The table below collects the volumes per atom for 8 crystals that contain aluminium, computed with PET-OMAD-S in UPET 0.3.1. Keep in mind that the mean atomic mass is not an output of the calculations, because the formula fixes it.

| crystal | structure | mean atomic mass (u) | volume per atom (Å³) |
|---|---|---|---|
| Al2InBSb4 | P3m1 | 83.33 | 27.396 |
| Mg5Al3 | Amm2 | 25.31 | 19.684 |
| AlB2As3 | I-4m2 | 45.56 | 16.414 |
| AlGaIn2S6 | P1 | 51.87 | 23.772 |
| Al4AsN3 | Pmm2 | 28.11 | 12.671 |
| Al3GaO6 | R3 | 24.67 | 8.847 |
| AlGaIn6Se8 | P-42m | 88.59 | 25.518 |
| Al4GaIn3As8 | Amm2 | 70.09 | 24.737 |

On the whole, volume per atom and mean atomic mass go up together, in the sense that crystals whose volume per atom is larger mostly have a higher mean atomic mass. One exception is Al2InBSb4 against AlGaIn6Se8: Al2InBSb4 has the larger volume per atom (27.396 Å³ against 25.518 Å³), yet its mean atomic mass is lower, 83.33 u against 88.59 u. So keep in mind that some of these crystals exist only on paper. Calculations of this kind cannot say whether all of them can be made.